Crystals of four elements: volume per atom and bulk modulus

The volume per atom and bulk modulus in this table come from SevenNet-0 calculations in SevenNet and cover 9 crystals of four elements. The mean atomic mass needs no calculation and follows directly from each formula. I can't tell from these calculations whether all of the crystals can be made. Some of them have so far only been described on paper.

| crystal | mean atomic mass (u) | volume per atom (Å³) | bulk modulus (GPa) |
|---|---|---|---|
| Al3GaIn2N6 (Cm) | 38.7 | 12.46 | 170.11 |
| MgZnHgTe3 (Cm) | 112.2 | 33.52 | 36.53 |
| Ag2Au2TeSe (Amm2) | 136.0 | 25.15 | 28.02 |
| Ti2AlGaO6 (R3) | 28.8 | 10.25 | 177.33 |
| K6IBrO2 (P4/mmm) | 47.3 | 30.20 | 19.78 |
| Si2GeSn3S12 (P1) | 48.3 | 25.76 | 21.15 |
| CrFeCoGe (F-43m) | 59.9 | 11.65 | 203.92 |
| Sc4AlInN6 (C2/m) | 33.8 | 11.22 | 209.55 |
| GaInAsN (P3m1) | 68.4 | 19.96 | 65.00 |

The highest bulk modulus in the table belongs to Sc4AlInN6 (209.55 GPa), the lowest to K6IBrO2 (19.78 GPa). Crystals with a larger volume per atom mostly have a lower bulk modulus, though not in every case. MgZnHgTe3 does not fit the trend. Compared with Si2GeSn3S12, its volume per atom is larger (33.52 Å³ against 25.76 Å³), while its bulk modulus is higher (36.53 GPa against 21.15 GPa).